Formation energy and Fermi velocity of crystals of space group P3m1

Calculated formation energy and Fermi velocity for 13 crystals of space group P3m1 (LDA, GPAW).

```
crystal	formation energy (eV/atom)	mean Fermi velocity (×10⁵ m/s)
HfMoCO	-1.1816	2.463
ZnSiAs2	-0.0667	4.180
CoIrRu	0.0925	4.027
HfNbN2	-1.3019	2.618
AuPdSnSb	-0.3452	8.737
LuCoTeSe	-0.8153	3.343
CdSiBi2	0.3441	4.337
HfMoAsC	-0.3814	3.348
MnFeCo	-0.0367	2.965
SiPbAs2	0.2637	6.317
NbMoN2	-0.7996	3.260
SnPb3	0.2552	4.354
TiNbN2	-1.3631	3.042
```

- In crystals whose formation energy is higher, the Fermi velocity is mostly higher.
- Compare CoIrRu with AuPdSnSb: CoIrRu has the higher formation energy (0.0925 eV/atom against −0.3452 eV/atom) but the lower Fermi velocity (4.027 ×10⁵ m/s against 8.737 ×10⁵ m/s).
- The same happens with MnFeCo against LuCoTeSe. MnFeCo shows the higher formation energy, −0.0367 eV/atom to −0.8153 eV/atom, while its Fermi velocity of 2.965 ×10⁵ m/s is lower than the 3.343 ×10⁵ m/s of LuCoTeSe.